Films with (110) faces: mean nearest-neighbour distance and surface energy

Here we compare 10 films with (110) faces by their mean nearest-neighbour distance and surface energy. All values come from calculations with MACE-MPA-0 in MACE.

| crystal | crystal structure | film | mean nearest-neighbour distance (Å) | surface energy (J/m²) |
|---|---|---|---|---|
| CuBr(110) | zinc blende | 8.1 Å | 2.354 | 0.0 |
| FePt2Mo(110) | P4/mmm | 5.7 Å | 2.689 | 2.3 |
| LiCrRu2(110) | Heusler | 8.2 Å | 2.456 | 1.8 |
| Mo(110) | bcc | 19.9 Å | 2.704 | 2.8 |
| AgGaS2(110) | I-42d | 4.1 Å | 2.298 | 0.3 |
| Pt2SiGe(110) | P4mm | 7.3 Å | 2.488 | 0.7 |
| ScRu(110) | CsCl type | 9.1 Å | 2.693 | 1.8 |
| PaSO(110) | half-Heusler | 8.4 Å | 2.314 | -1.0 |
| Cr3Si(110) | Fm-3m | 4.0 Å | 2.416 | 2.3 |
| LuNiSb(110) | half-Heusler | 6.6 Å | 2.620 | 1.1 |

The surface energy and the mean nearest-neighbour distance tend to rise together: a higher surface energy usually comes with a larger mean nearest-neighbour distance. Cr3Si(110) runs against this tendency: its surface energy is higher than that of LuNiSb(110) (2.3 J/m² against 1.1 J/m²), yet its mean nearest-neighbour distance is smaller (2.416 Å against 2.620 Å). Of all entries, Mo(110) has the largest mean nearest-neighbour distance, at 2.704 Å, and AgGaS2(110) the smallest mean nearest-neighbour distance, at 2.298 Å.